The following table collects calculated lattice parameter a and density for 8 crystals of the Cu3Au type. We obtain them with PBE in VASP. The calculations do not produce the mean atomic mass. It follows from the formula.

\begin{tabular}{lrrr}
\hline
crystal & a (Å) & mean atomic mass (u) & density (g/cm³) \\
\hline
TiB3 & 3.18 & 20.1 & 4.14 \\
RbOs3 & 4.15 & 164.0 & 15.29 \\
Zn3P & 3.97 & 56.8 & 6.04 \\
HgRe3 & 3.99 & 189.8 & 19.84 \\
MnHg3 & 4.24 & 164.2 & 14.26 \\
ZrSb3 & 4.67 & 114.1 & 7.46 \\
W3B & 3.83 & 140.6 & 16.65 \\
Sm3Ta & 4.83 & 158.0 & 9.31 \\
\hline
\end{tabular}

In most cases, a crystal with a higher density also shows a higher mean atomic mass. Compare W3B with MnHg3: the density is 16.65 g/cm³ for W3B and 14.26 g/cm³ for MnHg3, while the mean atomic mass is 140.6 u and 164.2 u. So the crystal with the higher density here has the lower mean atomic mass.

Each atom in MnHg3 occupies 19.12 Å³, compared with 14.02 Å³ in W3B. This larger volume per atom outweighs the heavier atoms of MnHg3 and makes it the less dense crystal. The lowest density belongs to TiB3 (4.14 g/cm³), the highest density to HgRe3 (19.84 g/cm³). Measured volumes are usually slightly smaller than those from PBE, so its densities are usually slightly too low.